Record of minimum direct gap and effective electron mass for crystals that contain caesium

Runs in VASP with r2SCAN+D3(BJ) gave the minimum direct gap and effective electron mass of the 6 crystals that contain caesium listed in the table. The calculations started from structures already relaxed with r2SCAN. Mean atomic mass was not a result of the runs. It was worked out from each formula.

```
crystal     structure  minimum direct gap (eV)  mean atomic mass (u)  electron mass (mₑ)
CsTlICl          P4mm                    3.069                   125                0.39
CsKF2          P4/mmm                    5.884                    53                0.49
CsNaGe2Br6         Pm                    3.451                    78                0.58
CsKGe2Br6          Pm                    3.567                    80                0.59
CsRbGe2Br6         Pm                    3.669                    84                0.63
CsSnP          P4/nmm                    1.230                    94                1.15
```

Across these crystals, the effective electron mass showed no clear dependence on the minimum direct gap. CsSnP came out with the largest effective electron mass (1.15 mₑ), while CsTlICl had the smallest effective electron mass (0.39 mₑ). Down the group, step by step, the effective electron mass went up without exception: CsNaGe2Br6 0.58 mₑ, CsKGe2Br6 0.59 mₑ, CsRbGe2Br6 0.63 mₑ.